We run VASP with HSE06 on 7 crystals of two elements and report their calculated elastic constant C44 and mean nearest-neighbour distance in the table.

| crystal | C44 (GPa) | mean nearest-neighbour distance (Å) |
|---|---|---|
| SiO2 (I-42d) | 23 | 1.6091 |
| Y2O3 (P-3m1) | 87 | 2.2634 |
| ZnS (wurtzite) | 29 | 2.3493 |
| Au2Se (Pn-3m) | 6 | 2.4094 |
| MgS (wurtzite) | 20 | 2.4484 |
| CdS (zinc blende) | 28 | 2.5507 |
| SrO (rock salt) | 57 | 2.5830 |

Sorting by the elastic constant C44 leaves the mean nearest-neighbour distance without any clear pattern. Averaged over the 3 crystals that contain oxygen, the elastic constant C44 comes to 56 GPa, against 21 GPa for the rest. Y2O3 shows the highest elastic constant C44 in the table (87 GPa), while Au2Se shows the lowest (6 GPa).